### Change in volume per atom, substitution energy and distance to the site's neighbours for a set of point defects in crystals that contain tungsten

This table summarizes change in volume per atom, substitution energy and distance to the site's neighbours of 9 point defects in crystals that contain tungsten, as computed at the r2SCAN+D3(BJ) level with VASP.

```json
[
  {"crystal": "W2Te2SeS", "crystal structure": "P3m1", "defect": "P-doped, cell of 24 atoms", "change in volume (%)": -0.59, "substitution energy (eV)": 1.385, "mean distance to neighbours (Å)": 2.4367},
  {"crystal": "NbWSe3S", "crystal structure": "P3m1", "defect": "V-doped, cell of 24 atoms", "change in volume (%)": -0.01, "substitution energy (eV)": -0.344, "mean distance to neighbours (Å)": 2.4960},
  {"crystal": "NbWMo2Se8", "crystal structure": "Pmm2", "defect": "As-doped, cell of 24 atoms", "change in volume (%)": -0.16, "substitution energy (eV)": 1.700, "mean distance to neighbours (Å)": 2.5518},
  {"crystal": "WSe2", "crystal structure": "P6_3/mmc", "defect": "Rh-doped, cell of 24 atoms", "change in volume (%)": 0.50, "substitution energy (eV)": 2.425, "mean distance to neighbours (Å)": 2.5592},
  {"crystal": "W3MoTe8", "crystal structure": "Pmm2", "defect": "Br-doped, cell of 24 atoms", "change in volume (%)": -0.53, "substitution energy (eV)": 0.250, "mean distance to neighbours (Å)": 2.6175},
  {"crystal": "TaWS4", "crystal structure": "P-3m1", "defect": "Br-doped, cell of 36 atoms", "change in volume (%)": 0.69, "substitution energy (eV)": -0.037, "mean distance to neighbours (Å)": 2.6519},
  {"crystal": "W3MoSe8", "crystal structure": "P-6m2", "defect": "Te-doped, cell of 36 atoms", "change in volume (%)": 1.06, "substitution energy (eV)": 0.902, "mean distance to neighbours (Å)": 2.7043},
  {"crystal": "WMoTeSe3", "crystal structure": "P3m1", "defect": "In-doped, cell of 24 atoms", "change in volume (%)": 2.38, "substitution energy (eV)": 3.540, "mean distance to neighbours (Å)": 2.7960},
  {"crystal": "W2Mo2Te3S5", "crystal structure": "P3m1", "defect": "Bi-doped, cell of 36 atoms", "change in volume (%)": 0.08, "substitution energy (eV)": 1.302, "mean distance to neighbours (Å)": 2.9143}
]
```

Across the set, change in volume per atom spans -0.59 % (P-doped W2Te2SeS) to 2.38 % (In-doped WMoTeSe3). A larger distance to the site's neighbours mostly goes with a larger change in volume per atom, though not in every case. For Br-doped W3MoTe8 and V-doped NbWSe3S, the trend is reversed: 2.6175 Å against 2.4960 Å in distance to the site's neighbours, but -0.53 % against -0.01 % in change in volume per atom, so the change in volume per atom of Br-doped W3MoTe8 is smaller.

Here the defects carry no charge, and their energies assume atoms are exchanged with the pure elements.